Young's modulus and maximum zone-centre phonon frequency without LO shift for a set of crystals of space group Cmcm

We calculated the Young's modulus and maximum zone-centre phonon frequency without LO shift of 7 crystals of space group Cmcm with EAM in LAMMPS 22 Jul 2025 and give the results in the table.

| crystal | Young's modulus (GPa) | max. phonon at Γ, no LO shift (cm⁻¹) |
|---|---|---|
| TaMo2 | 264 | 254 |
| TaCoCu | 160 | 390 |
| FePd6Pt | 164 | 224 |
| Al2CoNi | 228 | 394 |
| Fe2CoPd | 157 | 301 |
| Fe2CoPt | 223 | 319 |
| FeNi6Pt | 193 | 311 |

The highest maximum zone-centre phonon frequency without LO shift in the set belongs to Al2CoNi at 394 cm⁻¹, the lowest to FePd6Pt at 224 cm⁻¹. There is no clear connection here between the Young's modulus and the maximum zone-centre phonon frequency without LO shift. The mean maximum zone-centre phonon frequency without LO shift is 351 cm⁻¹ for the 4 crystals that contain cobalt and 263 cm⁻¹ for those that do not.